Computed Young's modulus and lattice parameter a for a set of crystals of space group P-42m

The table lists the Young's modulus and lattice parameter a of 11 crystals of space group P-42m, calculated with Stillinger-Weber in LAMMPS.

\begin{tabular}{lrr}
\hline
crystal & Young's modulus (GPa) & a (Å) \\
\hline
Zn2CdHgS4 & 73.83 & 5.651 \\
Zn4TeSeS2 & 91.02 & 5.677 \\
ZnCdHg2S4 & 72.80 & 5.720 \\
Zn4TeSe2S & 86.84 & 5.732 \\
Zn4Te2SeS & 86.93 & 5.819 \\
Cd4TeSe2S & 74.26 & 6.114 \\
Hg4TeSe2S & 49.42 & 6.126 \\
Cd4Te2SeS & 64.91 & 6.181 \\
Hg4Te2SeS & 44.62 & 6.196 \\
Zn2CdHgTe4 & 48.63 & 6.273 \\
ZnCdHg2Te4 & 46.01 & 6.364 \\
\hline
\end{tabular}

Of all entries, ZnCdHg2Te4 has the largest lattice parameter a, at 6.364 Å, and Zn2CdHgS4 the smallest, at 5.651 Å. Crystals with a larger lattice parameter a mostly have a lower Young's modulus. Zn4Te2SeS and Zn2CdHgS4 do not fit. The lattice parameter a is larger for Zn4Te2SeS (5.819 Å against 5.651 Å), while the Young's modulus of Zn4Te2SeS is higher (86.93 GPa against 73.83 GPa). Going down the group, each step raises the lattice parameter a: Zn4TeSe2S 5.732 Å, Cd4TeSe2S 6.114 Å, Hg4TeSe2S 6.126 Å.